Table of maximum atomic spin moment and work function for films with (101) faces that contain iron

The table below lists the maximum atomic spin moment and work function of 11 films with (101) faces that contain iron, all calculated with PBEsol in the unnamed code.

| crystal | crystal structure | film | max. spin moment of an atom (μB) | work function (eV) |
|---|---|---|---|---|
| Fe3Ni5Ru2(101) | – | 10 Å, Ru at the surface | 2.6 | 5.332 |
| FeNi(101) | P4/mmm | 10.1 Å | 2.7 | 5.088 |
| Mn2Fe3Ni5(101) | – | 10 Å, Mn at the surface | 3.1 | 4.886 |
| Al2Fe3Ni5(101) | – | 10 Å, Al at the surface | 2.5 | 4.801 |
| Fe2B(101) | I4/mcm | 6.4 Å | 2.4 | 4.428 |
| Al3Fe4(101) | I4/mmm | 8.7 Å | 2.6 | 4.246 |
| V4Al2Fe5Cu(101) | – | 11 Å, Cu at the surface | 1.0 | 4.133 |
| KFe2As2(101) | I4/mmm | 7.1 Å | 2.1 | 3.983 |
| V4Al2Fe5Co(101) | – | 11 Å, Co at the surface | 0.7 | 3.944 |
| V2AlFe3(101) | – | 11 Å, Fe at the surface | 1.8 | 3.892 |
| RbFe2Bi2(101) | I4/mmm | 3.5 Å | 2.4 | 3.709 |

Of all entries, V4Al2Fe5Co(101) has the smallest maximum atomic spin moment at 0.7 μB, whereas Mn2Fe3Ni5(101) reaches 3.1 μB, the largest maximum atomic spin moment listed. In most cases, a larger maximum atomic spin moment goes together with a larger work function. An exception is RbFe2Bi2(101): its maximum atomic spin moment (2.4 μB) is larger than that of V4Al2Fe5Cu(101) (1.0 μB), yet its work function, 3.709 eV, is smaller than that of V4Al2Fe5Cu(101) (4.133 eV). Splitting the table into the 3 crystals that contain vanadium and the rest gives mean values of maximum atomic spin moment of 1.2 μB and 2.5 μB, respectively.